**Crystals that contain selenium: density, minimum optical phonon frequency, maximum zone-centre phonon frequency without LO shift and volume per atom**

Table entries give the density, minimum optical phonon frequency, maximum zone-centre phonon frequency without LO shift and volume per atom for 8 crystals that contain selenium. These values come from LDA calculations carried out in CP2K.

| crystal | structure | density (g/cm³) | min. optical phonon at Γ (cm⁻¹) | max. phonon at Γ, no LO shift (cm⁻¹) | volume per atom (Å³) |
|---|---|---|---|---|---|
| MnCoSe | half-Heusler | 7.759 | 198 | 268.79 | 13.757 |
| CuSe | P4/nmm | 6.607 | 108 | 246.39 | 17.910 |
| Ga2Cu2Se3S | C2 | 5.491 | 70 | 334.44 | 20.242 |
| SnSe | P4/nmm | 6.316 | 52 | 134.15 | 25.988 |
| ZnCdSe2 | R3m | 5.673 | 29 | 235.80 | 24.570 |
| Ca2TeSe | R3m | 3.198 | 25 | 234.36 | 37.215 |
| Ga2TeSe2 | R3m | 6.232 | -34 | 233.91 | 22.649 |
| P2Se2O | P4/nmm | 4.869 | -368 | 470.35 | 16.090 |

Crystals with a higher density tend to have a higher minimum optical phonon frequency as well. The tendency does not hold for Ga2TeSe2 and Ga2Cu2Se3S: Ga2TeSe2 has the higher density, 6.232 g/cm³ against 5.491 g/cm³, but a lower minimum optical phonon frequency, -34 cm⁻¹ against 70 cm⁻¹. The minimum optical phonon frequency ranges from -368 cm⁻¹ for P2Se2O to 198 cm⁻¹ for MnCoSe. Some frequencies in the table carry a negative sign. These entries stand for imaginary modes. Their presence shows that the structure is not stable in this form.